### Table of density of states near the Fermi level, defect formation energy and maximum shift of a host atom for point defects in crystals that contain niobium

For 11 point defects in crystals that contain niobium, the table gives the density of states near the Fermi level, defect formation energy and maximum shift of a host atom as we calculate them with LDA, using VASP 6.6.1.

```
crystal,crystal structure,defect,DOS within 0.4 eV of the Fermi level (states/eV per atom),defect formation energy (eV),max. shift of a host atom (Å)
Ti3NbAl2C2,P3m1,"Al-on-C antisite (next to 3 Nb and 3 Ti), cell of 32 atoms",0.4,6.2,0.292
NbW2C2N,P3m1,"W vacancy (next to 3 C and 3 N), cell of 23 atoms",0.4,5.7,0.145
ZrNbCN,R3m,"Zr vacancy, cell of 27 atoms",0.3,4.8,0.141
TaNb2N3,P-6m2,"Nb vacancy, cell of 23 atoms",0.3,4.3,0.116
NbSiC2,P6_3mc,"C-on-Si antisite, cell of 32 atoms",0.3,4.1,0.370
HfNbCN,R3m,"Nb vacancy, cell of 27 atoms",0.3,3.9,0.117
NbW2CN2,P-6m2,"W vacancy, cell of 23 atoms",0.2,3.3,0.112
TiNbAl6,C2/m,"Nb-on-Al antisite (next to 8 Al, 3 Nb and 1 Ti), cell of 24 atoms",0.4,1.7,0.060
NbAlCo6,P4/mmm,"Al-on-Nb antisite, cell of 32 atoms",1.4,0.4,0.040
TiNb2Al9,C2/m,"Ti-on-Nb antisite, cell of 24 atoms",0.3,0.0,0.022
Ta2NbN3,P-6,"Ta-on-Nb antisite, cell of 36 atoms",0.1,0.0,0.008
```

Sorting the rows by defect formation energy shows that the maximum shift of a host atom mostly grows along with it, so a higher defect formation energy tends to mean a larger maximum shift of a host atom. The tendency does not hold for the W vacancy in NbW2C2N and the C-on-Si antisite in NbSiC2. Although the W vacancy in NbW2C2N has the higher defect formation energy of the two, 5.7 eV against 4.1 eV, its maximum shift of a host atom of 0.145 Å is smaller than the 0.370 Å of the C-on-Si antisite in NbSiC2.

The defects carry no charge, and the energies assume exchange of atoms with the pure elements.